# Density of states near the Fermi level and Fermi velocity across crystals of space group I4/mmm

Below, 8 crystals of space group I4/mmm are compared by their density of states near the Fermi level and Fermi velocity. Every entry is a calculated result, obtained with r2SCAN+rVV10 in VASP. Before these calculations, all structures were relaxed with PBE+D3(BJ).

\begin{tabular}{lrr}
\hline
crystal & DOS within 0.2 eV of the Fermi level (states/eV per atom) & mean Fermi velocity (×10⁵ m/s) \\
\hline
MoN & 0.47 & 4.544 \\
LaI2 & 0.36 & 4.727 \\
TiN & 0.41 & 4.866 \\
PdAs2 & 0.40 & 8.136 \\
CrN & 0.60 & 3.292 \\
WN & 0.38 & 3.734 \\
WGe2 & 0.21 & 4.787 \\
WP2 & 0.53 & 7.118 \\
\hline
\end{tabular}

There is no discernible relation between the Fermi velocity and the density of states near the Fermi level in these data. The density of states near the Fermi level ranges from 0.21 states/eV per atom for WGe2 to 0.60 states/eV per atom for CrN.